For 12 crystals of four elements, the Fermi velocity and density of states near the Fermi level were calculated with AM05 in Quantum ESPRESSO. The results are listed in the table below. Before these calculations, the structures had been relaxed with a different method, r2SCAN.

| crystal | mean Fermi velocity (×10⁵ m/s) | DOS within 0.2 eV of the Fermi level (states/eV per atom) |
|---|---|---|
| TiTaCN (P4/mmm) | 7.6 | 0.365 |
| GaInSbAs (P4mm) | 8.0 | 0.370 |
| FeCoPdPt (Pmmm) | 3.4 | 0.846 |
| TiVCN (P4/mmm) | 4.9 | 0.514 |
| GaAuTeSe (P4mm) | 6.8 | 0.461 |
| CoPdPtW (Pmmm) | 2.3 | 1.478 |
| ZrNbSiC (R3m) | 3.2 | 0.727 |
| GaInSbP (P4mm) | 8.3 | 0.355 |
| NaGaTeSe (P4mm) | 7.4 | 0.368 |
| HfNbSiC (R3m) | 3.3 | 0.733 |
| AlCoCuW (P4mm) | 3.6 | 0.559 |
| TiNbCN (P4/mmm) | 7.2 | 0.382 |

The Fermi velocity is highest for GaInSbP (8.3 ×10⁵ m/s) and lowest for CoPdPtW (2.3 ×10⁵ m/s). There is a general tendency for the Fermi velocity to be lower where the density of states near the Fermi level is higher. FeCoPdPt and ZrNbSiC run against this tendency. Although the density of states near the Fermi level of FeCoPdPt is higher, 0.846 states/eV per atom as against 0.727 states/eV per atom, its Fermi velocity (3.4 ×10⁵ m/s) is higher than that of ZrNbSiC (3.2 ×10⁵ m/s). The Fermi velocity increases at each step of the series TiVCN 4.9 ×10⁵ m/s, TiNbCN 7.2 ×10⁵ m/s, TiTaCN 7.6 ×10⁵ m/s, in which only one element changes, moving down a group of the periodic table. The mean Fermi velocity is 3.1 ×10⁵ m/s for the 3 crystals that contain cobalt and 6.3 ×10⁵ m/s for all others.